# Calculated density and volume per atom for crystals of space group P-3m1

For 8 crystals of space group P-3m1, density and volume per atom were calculated with PBEsol+D4 using VASP. The results are given below. The mean atomic mass follows from the chemical formula and is therefore not an output of the calculations.

\begin{tabular}{lrrr}
\hline
crystal & mean atomic mass (u) & density (g/cm³) & volume per atom (Å³) \\
\hline
Al2O3 & 20 & 3.01 & 11.2 \\
MgAl2C2 & 20 & 3.03 & 11.2 \\
Mg3Sb2 & 63 & 4.16 & 25.3 \\
MnO2 & 29 & 4.67 & 10.3 \\
Al3Cu2 & 42 & 4.86 & 14.2 \\
Ge2Sb2Te5 & 114 & 6.74 & 28.1 \\
La2O3 & 65 & 6.90 & 15.7 \\
Eu2O3 & 70 & 8.45 & 13.8 \\
\hline
\end{tabular}

Crystals with a higher mean atomic mass mostly have a higher density as well. The tendency does not hold for Mg3Sb2 compared with MnO2. Although the mean atomic mass of Mg3Sb2 is higher (63 u against 29 u), its density, 4.16 g/cm³, is lower than the 4.67 g/cm³ of MnO2. Mg3Sb2 is less dense than MnO2 although its atoms are heavier. The reason is the larger volume per atom of Mg3Sb2: 25.3 Å³ against 10.3 Å³. Since density is mean atomic mass divided by volume per atom, the larger volume more than offsets the higher mass. Splitting the table into the 3 crystals that contain aluminium and the remainder gives mean densities of 3.63 g/cm³ and 6.18 g/cm³, respectively.